The table summarizes the distance to the site's neighbours and maximum gap near the Fermi level computed for 17 point defects in crystals that contain antimony, using the PBEsol method as implemented in GPAW.

```
crystal      crystal structure                             defect  mean distance to neighbours (Å)  max. gap near the Fermi level (eV)
Cs3Sb2Cl9                 P321         Te-doped, cell of 28 atoms                           2.8502                                1.58
BiSbTe2S                     –                       25% P, sheet                           2.6643                                0.82
Sb4AsTe4Br                   –                    12.5% Mg, sheet                           2.9916                                0.75
BiSb3Te5Se                   –                       20% P, sheet                           2.6433                                0.71
GeSb2Te4                     –                    6.25% Br, sheet                           3.0266                                0.65
KNa4CuSb2                 R-3m         Te-doped, cell of 32 atoms                           2.4585                                0.60
BiSb3Se6                     –  Cd-doped, sheet, cell of 20 atoms                           2.8451                                0.60
AlIn2SbP2                 Imm2         Ge-doped, cell of 30 atoms                           2.5397                                0.56
Al4SbAs2P                 Pmm2         Se-doped, cell of 32 atoms                           2.5573                                0.54
RhSbS                    P2_13                             25% Cl                           2.5735                                0.48
Al3Sb2As                  P3m1                           12.5% Ge                           2.4676                                0.45
Ga3SbAs2                    Cm                           16.7% Be                           2.3271                                0.41
Sb2S3                        –                     16.7% I, sheet                           3.3573                                0.37
SnSb2Te4                     –                       25% P, sheet                           2.8074                                0.36
GeSb2Te3Se                   –   P-doped, sheet, cell of 28 atoms                           2.9175                                0.35
B5Sb2AsP2                  R3m         Bi-doped, cell of 30 atoms                           2.2610                                0.26
GaSb3Te2Se4                  –  Br-doped, sheet, cell of 20 atoms                           3.0250                                0.26
```

A clear connection between maximum gap near the Fermi level and distance to the site's neighbours cannot be established from these data.